This entry lists 9 sheets that contain molybdenum together with their minimum direct gap and electron affinity, which I obtained from PBE calculations in GPAW. The crystal structures were relaxed beforehand with PBE+D3(BJ), not with the method used here.

| crystal | form | minimum direct gap (eV) | electron affinity (eV) |
|---|---|---|---|
| MoS2 | single layer | 1.76 | 4.162 |
| WMoSe2S2 | single layer | 1.55 | 3.880 |
| WMoTe4 | 3 layers | 0.88 | 3.827 |
| W2MoS6 | single layer | 1.82 | 3.951 |
| MoSe2 | 5 layers | 1.46 | 4.118 |
| WMoSe4 | 2 layers | 1.31 | 3.850 |
| Ta2Mo2O11 | 2 layers | 2.65 | 5.990 |
| WMoO4 | single layer | 1.73 | 5.399 |
| WMoS4 | single layer | 1.78 | 4.033 |

Ta2Mo2O11 has the largest minimum direct gap in the table, 2.65 eV, and WMoTe4 the smallest, 0.88 eV. There is a tendency for the minimum direct gap to be larger in crystals whose electron affinity is larger, but it does not hold for every pair. Compare WMoO4 with W2MoS6: the first has the larger electron affinity (5.399 eV against 3.951 eV) and still the smaller minimum direct gap (1.73 eV against 1.82 eV). The 6 crystals that contain tungsten have a mean minimum direct gap of 1.51 eV, the others one of 1.96 eV.